Below are 13 crystals that contain barium. The band gaps shown for them are PBEsol+D3(BJ) results from GPAW 26.7.0. Before these calculations, the crystal structures had been relaxed. The method for that was PBE. The mean atomic mass is given by the composition. The calculations do not produce it.

```
crystal         structure  mean atomic mass (u)  band gap (eV)
BaSrF4               R-3m                 50.16            6.4
BaCuO2               Cmcm                 58.22            0.0
BaSb2O6             P-31m                 52.98            2.8
Ba3Zn3P2TeO14        P321                 44.42            2.8
Ba2CuS3               P-6                 72.40            0.0
Ba2ZnB6O12            R-3                 28.42            4.6
Ba2ZnS3               P-6                 72.70            1.2
Ba3Zn3AsPTeO14         P3                 46.33            2.5
Ba3Hg3As2P            P-6                132.73            0.0
BaSr3F8             Pm-3m                 46.01            6.3
BaO2               I4/mmm                 56.44            2.1
Ba2MgB6O12            R-3                 26.47            5.1
BaCuSbF            P4/nmm                 85.41            0.0
```

Now compare the mean atomic mass with the band gap. Crystals whose mean atomic mass is higher mostly have a smaller band gap. This is a tendency, not a strict rule. BaSrF4 and Ba3Zn3P2TeO14 break the pattern. The mean atomic mass of BaSrF4 is higher: 50.16 u against 44.42 u. But its band gap is larger: 6.4 eV against 2.8 eV.

PBEsol+D3(BJ) usually underestimates band gaps compared with measurements. A word of caution. Some of these crystals exist only on paper. Calculations of this kind cannot tell whether they can be made.